### Calculated mean nearest-neighbour distance and density of crystals that contain copper

We calculate the mean nearest-neighbour distance and density of 9 crystals that contain copper with WC, using SIESTA 5.4.2, and collect the results in the table below. The mean atomic mass is not a calculated result. It follows from the formula.

```
crystal      structure  mean nearest-neighbour distance (Å)  density (g/cm³)  mean atomic mass (u)
In2Cu        CdI2 type                               2.7165              8.0                 97.73
Cu5Ag3          I4/mmm                               2.6639              9.8                 80.17
Cu3Au       Cu3Au type                               2.6294             12.5                 96.90
Al4CuW          I4/mmm                               2.5915              5.6                 59.22
Cu3Sn         P6_3/mmc                               2.5898              9.2                 77.34
InCu3            P-3m1                               2.5700              8.9                 76.36
Al2NiCuRu2        P4mm                               2.5277              8.3                 63.06
LiCuO2            C2/m                               1.9055              4.6                 25.62
GaCuO2        P6_3/mmc                               1.8891              6.2                 41.32
```

At the top of the range for mean nearest-neighbour distance stands In2Cu with 2.7165 Å. At the bottom stands GaCuO2 with 1.8891 Å. Most crystals that have a higher mean atomic mass also show a larger mean nearest-neighbour distance. Compare InCu3 with Al4CuW: InCu3 has the higher mean atomic mass, 76.36 u against 59.22 u, while its mean nearest-neighbour distance of 2.5700 Å is smaller than the 2.5915 Å of Al4CuW.